**Computed band gap and mean nearest-neighbour distance for crystals of space group Cmc2_1**

This table gathers 10 crystals of space group Cmc2_1 and gives the band gap and mean nearest-neighbour distance of each, as PBEsol predicts them in VASP.

| crystal | band gap (eV) | mean nearest-neighbour distance (Å) |
|---|---|---|
| Mg2PN3 | 3.62 | 1.78 |
| Mg2AsN3 | 2.57 | 1.88 |
| Mg2SbN3 | 1.40 | 2.01 |
| Sc2HfO5 | 4.61 | 2.03 |
| Zn3Te2S | 1.49 | 2.43 |
| Mg3Se2S | 2.73 | 2.49 |
| Zr2NiPtSi4 | 0.00 | 2.49 |
| MnTe | 1.15 | 2.66 |
| Zn2CdTe3 | 1.03 | 2.66 |
| CsRbSe3 | 0.58 | 2.83 |

- CsRbSe3 has the largest mean nearest-neighbour distance in the table, 2.83 Å, while Mg2PN3 has the smallest, 1.78 Å.
- Crystals with a larger mean nearest-neighbour distance mostly have a smaller band gap.
- Compare Mg3Se2S with Mg2SbN3. The mean nearest-neighbour distance is larger for Mg3Se2S, 2.49 Å against 2.01 Å, and still the band gap of Mg3Se2S is larger: 2.73 eV against 1.40 eV.
- Mg2SbN3 and Sc2HfO5 have nearly the same mean nearest-neighbour distance, 2.01 Å and 2.03 Å, but clearly different band gaps, 1.40 eV and 4.61 eV.

With PBEsol, band gaps typically turn out smaller than those found by measurement.